We calculated the volume per atom, net spin moment per atom and density of 7 crystals that contain niobium with PBEsol in GPAW 26.7.0, and the results are listed below. We did not calculate the mean atomic mass. It is simply worked out from the chemical formula.

\begin{tabular}{lrrrr}
\hline
crystal & volume per atom (Å³) & net moment per atom (μB) & mean atomic mass (u) & density (g/cm³) \\
\hline
NbCoSb (half-Heusler) & 17.1 & 0.5 & 91 & 8.9 \\
NbMnSi (P-62m) & 13.4 & 0.2 & 59 & 7.2 \\
NbMnP (Pnma) & 12.8 & 0.3 & 60 & 7.7 \\
Nb2MnCo3 (P6\_3/mmc) & 12.4 & 0.3 & 70 & 9.3 \\
NbCrSe2O10 (P4) & 12.1 & 0.1 & 33 & 4.5 \\
NbVO4 (I-4m2) & 12.0 & 0.3 & 35 & 4.8 \\
Nb2Cr2C3 (I4/mmm) & 10.8 & 0.2 & 47 & 7.2 \\
\hline
\end{tabular}

The density ranges from 4.5 g/cm³ for NbCrSe2O10 up to 9.3 g/cm³ for Nb2MnCo3. The mean atomic mass and the density mostly go up together in this table: a higher mean atomic mass usually comes with a higher density. Not all crystals follow this pattern. The mean atomic mass is higher for NbCoSb (91 u) than for Nb2MnCo3 (70 u), whereas the density of NbCoSb (8.9 g/cm³) is lower than that of Nb2MnCo3 (9.3 g/cm³). Although the atoms of NbCoSb are heavier than those of Nb2MnCo3, NbCoSb is the less dense of the two. This is because each atom occupies more space, 17.1 Å³ compared with 12.4 Å³. Density is mean atomic mass over volume per atom, so the volume wins out here.